Results for crystals that contain lanthanum: volume per atom, density of states near the Fermi level and density

For this part of the work we calculated the volume per atom, density of states near the Fermi level and density of 18 crystals that contain lanthanum, using rSCAN as implemented in VASP, and the results are collected in the table below. The column for mean atomic mass is derived from the formulas alone and required no calculation.

```json
[
  {"crystal": "LaPt5", "structure": "P6/mmm", "volume per atom (Å³)": 18.703, "DOS within 0.2 eV of the Fermi level (states/eV per atom)": 0.69, "density (g/cm³)": 16.489, "mean atomic mass (u)": 185.72},
  {"crystal": "La2Bi", "structure": "I4/mmm", "volume per atom (Å³)": 34.422, "DOS within 0.2 eV of the Fermi level (states/eV per atom)": 1.23, "density (g/cm³)": 7.828, "mean atomic mass (u)": 162.27},
  {"crystal": "La2InAu2Ge", "structure": "P3m1", "volume per atom (Å³)": 25.263, "DOS within 0.2 eV of the Fermi level (states/eV per atom)": 0.55, "density (g/cm³)": 9.412, "mean atomic mass (u)": 143.20},
  {"crystal": "LaAg", "structure": "CsCl type", "volume per atom (Å³)": 27.733, "DOS within 0.2 eV of the Fermi level (states/eV per atom)": 0.87, "density (g/cm³)": 7.388, "mean atomic mass (u)": 123.39},
  {"crystal": "LaRe2SiC", "structure": "Cmcm", "volume per atom (Å³)": 16.404, "DOS within 0.2 eV of the Fermi level (states/eV per atom)": 0.46, "density (g/cm³)": 11.163, "mean atomic mass (u)": 110.29},
  {"crystal": "LaIrGe3", "structure": "I4mm", "volume per atom (Å³)": 19.994, "DOS within 0.2 eV of the Fermi level (states/eV per atom)": 0.28, "density (g/cm³)": 9.119, "mean atomic mass (u)": 109.80},
  {"crystal": "LaZn", "structure": "CsCl type", "volume per atom (Å³)": 26.329, "DOS within 0.2 eV of the Fermi level (states/eV per atom)": 1.01, "density (g/cm³)": 6.442, "mean atomic mass (u)": 102.14},
  {"crystal": "LaPd2As2", "structure": "I4/mmm", "volume per atom (Å³)": 19.530, "DOS within 0.2 eV of the Fermi level (states/eV per atom)": 0.30, "density (g/cm³)": 8.530, "mean atomic mass (u)": 100.32},
  {"crystal": "LaFeGe3", "structure": "I4mm", "volume per atom (Å³)": 18.726, "DOS within 0.2 eV of the Fermi level (states/eV per atom)": 0.48, "density (g/cm³)": 7.318, "mean atomic mass (u)": 82.53},
  {"crystal": "LaMg", "structure": "CsCl type", "volume per atom (Å³)": 31.321, "DOS within 0.2 eV of the Fermi level (states/eV per atom)": 1.02, "density (g/cm³)": 4.327, "mean atomic mass (u)": 81.61},
  {"crystal": "LaO", "structure": "rock salt", "volume per atom (Å³)": 16.960, "DOS within 0.2 eV of the Fermi level (states/eV per atom)": 0.50, "density (g/cm³)": 7.583, "mean atomic mass (u)": 77.45},
  {"crystal": "LaAl2", "structure": "cubic Laves", "volume per atom (Å³)": 22.366, "DOS within 0.2 eV of the Fermi level (states/eV per atom)": 0.58, "density (g/cm³)": 4.773, "mean atomic mass (u)": 64.29},
  {"crystal": "LaMg2", "structure": "cubic Laves", "volume per atom (Å³)": 28.204, "DOS within 0.2 eV of the Fermi level (states/eV per atom)": 0.79, "density (g/cm³)": 3.680, "mean atomic mass (u)": 62.51},
  {"crystal": "LaNi2Si2", "structure": "I4/mmm", "volume per atom (Å³)": 16.200, "DOS within 0.2 eV of the Fermi level (states/eV per atom)": 0.74, "density (g/cm³)": 6.405, "mean atomic mass (u)": 62.49},
  {"crystal": "LaAgO3", "structure": "cubic perovskite", "volume per atom (Å³)": 13.334, "DOS within 0.2 eV of the Fermi level (states/eV per atom)": 0.17, "density (g/cm³)": 7.342, "mean atomic mass (u)": 58.96},
  {"crystal": "LaN2", "structure": "fluorite", "volume per atom (Å³)": 16.454, "DOS within 0.2 eV of the Fermi level (states/eV per atom)": 1.39, "density (g/cm³)": 5.615, "mean atomic mass (u)": 55.64},
  {"crystal": "LaNi2B2C", "structure": "I4/mmm", "volume per atom (Å³)": 11.581, "DOS within 0.2 eV of the Fermi level (states/eV per atom)": 0.35, "density (g/cm³)": 6.929, "mean atomic mass (u)": 48.32},
  {"crystal": "LaH2", "structure": "fluorite", "volume per atom (Å³)": 15.086, "DOS within 0.2 eV of the Fermi level (states/eV per atom)": 0.30, "density (g/cm³)": 5.171, "mean atomic mass (u)": 46.98}
]
```

Of all the entries, LaPt5 shows the highest density, namely 16.489 g/cm³, and LaMg2 the lowest, namely 3.680 g/cm³. Looking across the table, the mean atomic mass and the density mostly move together, so that a higher mean atomic mass usually comes with a higher density. The comparison between LaMg and LaNi2B2C runs the other way. Although the mean atomic mass of LaMg is higher, at 81.61 u against 48.32 u, its density is lower, at 4.327 g/cm³ against 6.929 g/cm³. Density is the mean atomic mass divided by the volume per atom, so LaMg can have heavier atoms than LaNi2B2C and still be less dense if they occupy enough space. This is the case here, with a volume per atom of 31.321 Å³ for LaMg compared with 11.581 Å³ for LaNi2B2C.